**Comparing films with (110) faces that contain ruthenium by work function and density of states near the Fermi level**

The table below lists the work function and density of states near the Fermi level of 6 films with (110) faces that contain ruthenium, all calculated with LDA in SIESTA. The crystal structures were relaxed beforehand with r2SCAN, a different method from the one used for these values.

| crystal | crystal structure | film | work function (eV) | DOS within 0.2 eV of the Fermi level (states/eV per atom) |
|---|---|---|---|---|
| NbAlRu2(110) | P4/mmm | 6.5 Å | 4.7 | 0.8 |
| TiAlRu2(110) | P4/mmm | 8.5 Å | 4.6 | 0.7 |
| TiRu(110) | CsCl type | 6.5 Å | 4.5 | 0.8 |
| RuMoSi(110) | half-Heusler | 4.1 Å | 4.5 | 0.9 |
| Nb2PtRu(110) | P4/mmm | 8.1 Å | 4.4 | 1.0 |
| TiNbAl2Ru(110) | I4mm | 8.7 Å | 4.1 | 0.7 |

Of all the crystals here, NbAlRu2(110) has the largest work function (4.7 eV) and TiNbAl2Ru(110) the smallest (4.1 eV). Sorting the crystals by work function does not bring any clear order to their densities of states near the Fermi level.